For 9 iridium-doped crystals, the substitution energy and distance to the site's neighbours were calculated with MACE-MPA-0 in MACE 0.3.16 and are given below.

```
crystal,crystal structure,defect,substitution energy (eV),mean distance to neighbours (Å)
Si3N4,P6_3/m,"Ir-doped, cell of 42 atoms",7.90,1.9385
SrTiO3,I4/mcm,"Ir-doped, cell of 40 atoms",7.68,2.0054
Hf3N4,I-43d,"Ir-doped, cell of 28 atoms",6.63,2.3538
Cu2ZnSnSe4,I-42m,"Ir-doped, cell of 32 atoms",2.03,2.4189
CoNi,WC type,"Ir-doped, cell of 36 atoms",0.19,2.5357
AlRu,CsCl type,"Ir-doped, cell of 32 atoms",1.93,2.6075
TaRuSb,half-Heusler,"Ir-doped, cell of 24 atoms",-0.16,2.6956
HgPt5P,P4/mmm,"Ir-doped, cell of 28 atoms",1.15,2.8781
Au,fcc,"Ir-doped, cell of 27 atoms",1.39,2.9118
```

Across the table, the substitution energy largely falls as the distance to the site's neighbours rises. Compare Ir-doped Au and Ir-doped CoNi: distance to the site's neighbours 2.9118 Å and 2.5357 Å, substitution energy 1.39 eV and 0.19 eV. Despite the larger distance to the site's neighbours, Ir-doped Au has the higher substitution energy. Ir-doped Si3N4 marks the upper end of the substitution energy range with 7.90 eV, and Ir-doped TaRuSb the lower end with -0.16 eV. Neutral defects only. The reference for exchanged atoms is the pure elements.